## Table of lattice parameter b, density and minimum optical phonon frequency for crystals of space group P2/m that contain chlorine

The lattice parameter b, density and minimum optical phonon frequency given here for 10 crystals of space group P2/m that contain chlorine are results of MACE-MPA-0 calculations run in MACE 0.3.16.

```
crystal     b (Å)  density (g/cm³)  min. optical phonon at Γ (cm⁻¹)
ZnGaS2Cl   3.4730             3.61                          −154.40
Y4SbClO4   3.8508             5.13                           −62.47
TiPtP2Cl2  3.7440             5.14                          −159.42
AlCdS2Cl   3.4630             3.32                            18.95
InCdS2Cl   3.7066             4.32                           −28.30
ZrPtP2Cl2  3.7628             5.55                          −160.34
ScCdS2Cl   3.6806             3.47                           −95.65
GaHgS2Cl   3.5030             4.93                           −65.89
GaCdS2Cl   3.4768             3.85                           −32.99
HfPtP2Cl2  3.8073             6.91                          −172.08
```

The minimum optical phonon frequency ranges from −172.08 cm⁻¹ for HfPtP2Cl2 to 18.95 cm⁻¹ for AlCdS2Cl. In general, the minimum optical phonon frequency is lower where the density is higher.

Y4SbClO4 has a higher density than ZnGaS2Cl, 5.13 g/cm³ against 3.61 g/cm³. Its minimum optical phonon frequency is nevertheless higher, −62.47 cm⁻¹ against −154.40 cm⁻¹. The series AlCdS2Cl 18.95 cm⁻¹, GaCdS2Cl −32.99 cm⁻¹, InCdS2Cl −28.30 cm⁻¹ has a minimum optical phonon frequency that rises at some steps and falls at others. With a density of 5.13 g/cm³, Y4SbClO4 is close to TiPtP2Cl2 at 5.14 g/cm³. The minimum optical phonon frequency of Y4SbClO4, −62.47 cm⁻¹, differs clearly from the −159.42 cm⁻¹ of TiPtP2Cl2.

Negative values in the phonon table denote imaginary frequencies. An imaginary frequency shows that the structure is not stable in this form.